Calculated static permittivity and mean nearest-neighbour distance of crystals that contain calcium

The table below gives the static permittivity and mean nearest-neighbour distance of 9 crystals that contain calcium, as calculated with r2SCAN in the unnamed code.

| crystal | static relative permittivity | mean nearest-neighbour distance (Å) |
|---|---|---|
| Ca2SiGeO6 (Fm-3m) | 24.53 | 1.950 |
| BaSr3CaO5 (Cm) | 48.19 | 2.476 |
| Cs2Ca2AsP (P4mm) | 11.39 | 3.185 |
| Ca2TaAlO6 (Fm-3m) | 111.78 | 2.050 |
| CaCO3 (R-3c) | 8.44 | 1.501 |
| Ca3MgSe4 (Imm2) | 9.10 | 2.785 |
| CaSe (zinc blende) | 6.00 | 2.840 |
| Ca3N2 (R-3c) | 15.47 | 2.402 |
| CaMgCdO3 (C2/m) | 9.99 | 2.130 |

Of all crystals listed, Cs2Ca2AsP has the largest mean nearest-neighbour distance, at 3.185 Å, and CaCO3 the smallest, at 1.501 Å. Within this table, the static permittivity gives no clear indication of the mean nearest-neighbour distance.

Calculations of this kind do not show whether all of these crystals can be made, and some of them exist only on paper.